Properties of crystals of space group P4/mmm that contain arsenic: density and mean nearest-neighbour distance

The table below lists the density and mean nearest-neighbour distance of 13 crystals of space group P4/mmm that contain arsenic, calculated with PET-OMat-S in UPET 0.3.1. Unlike the other columns, the mean atomic mass is derived from the formula rather than from the calculations.

```
crystal    density (g/cm³)  mean atomic mass (u)  mean nearest-neighbour distance (Å)
Li5MoAs2N             4.03                    33                                2.215
GaAlAs2               5.36                    62                                2.672
AlGeAsSe              5.17                    63                                2.709
EuPd2As2              8.65                   103                                2.714
Al2SbAs               4.87                    63                                2.772
Hg4As2S               9.12                   141                                2.785
GaInAs2               6.37                    84                                2.793
AlSnAsSe              5.43                    75                                2.800
AlPbAsSe              6.57                    97                                2.858
La2AsN                6.17                    92                                2.908
GaTlAs2               7.76                   106                                2.920
La6GaAs               6.93                   122                                3.440
La6AlAs               6.55                   117                                3.449
```

In most cases, a crystal with a larger mean nearest-neighbour distance than another also has the higher mean atomic mass of the two. The tendency does not hold for AlSnAsSe and EuPd2As2: AlSnAsSe has the larger mean nearest-neighbour distance of the two, 2.800 Å against 2.714 Å, but its mean atomic mass, 75 u, is lower than that of EuPd2As2, 103 u. La2AsN likewise departs from the trend. Its mean nearest-neighbour distance (2.908 Å) is larger than that of Hg4As2S (2.785 Å), while its mean atomic mass, at 92 u, is lower than the 141 u of Hg4As2S. Values of the mean nearest-neighbour distance extend from 3.449 Å in the case of La6AlAs to 2.215 Å in the case of Li5MoAs2N. Along AlGeAsSe 2.709 Å, AlSnAsSe 2.800 Å, AlPbAsSe 2.858 Å, where a single element is exchanged for the one below it in the periodic table, every step brings an increase in mean nearest-neighbour distance. Calculations of this kind do not show whether all of these crystals can be made, and some of them exist only on paper.